This table holds calculated ionisation energy, mean nearest-neighbour distance and surface energy for 13 films with (010) faces. The calculations were done in VASP 6.6.1 at the PBEsol level.

| crystal | crystal structure | film | ionisation energy (eV) | mean nearest-neighbour distance (Å) | surface energy (J/m²) |
|---|---|---|---|---|---|
| Sb4Te3S3(010) | Cm | 4.1 Å | 5.1 | 2.55 | 0.20 |
| Ag2Se(010) | Cmcm | 15.5 Å | 5.1 | 2.52 | 0.22 |
| Cd4Te2SeS(010) | Cm | 4.4 Å | 5.6 | 2.57 | 0.24 |
| HgPb3Te3Se(010) | Amm2 | 12.1 Å | 4.8 | 2.85 | 0.30 |
| Pb3TeSe2(010) | P2_1/m | 6.6 Å | 4.6 | 2.81 | 0.49 |
| Ba2Bi2Se3O2(010) | C2/m | 8.3 Å | 4.4 | 2.40 | 0.54 |
| Sc2Sb2Te5Se(010) | Cm | 8.0 Å | 4.9 | 2.75 | 0.56 |
| PdSeS(010) | P2_1/c | 8.6 Å | 4.8 | 2.26 | 0.61 |
| Hf2In2O7(010) | C2/m | 13.5 Å | 7.0 | 1.98 | 0.91 |
| SiGeO4(010) | Cmmm | 15.3 Å | 7.7 | 1.80 | 1.17 |
| ZrO2(010) | Pnma | 6.8 Å | 5.8 | 2.02 | 1.52 |
| Ge2N2O(010) | Cmc2_1 | 11.6 Å | 6.7 | 1.78 | 1.61 |
| Ge2SiN4(010) | P2_1/m | 6.0 Å | 6.3 | 1.73 | 2.28 |

On the whole, a larger mean nearest-neighbour distance goes together with a lower surface energy in this table. Compare HgPb3Te3Se(010) with Sb4Te3S3(010). The mean nearest-neighbour distance of HgPb3Te3Se(010) is larger (2.85 Å against 2.55 Å), while its surface energy is higher (0.30 J/m² against 0.20 J/m²), contrary to the tendency. Pb3TeSe2(010) and Ag2Se(010) form a further exception. Of the two, Pb3TeSe2(010) has the larger mean nearest-neighbour distance, 2.81 Å versus 2.52 Å for Ag2Se(010). Its surface energy, however, is higher: 0.49 J/m² for Pb3TeSe2(010) and 0.22 J/m² for Ag2Se(010).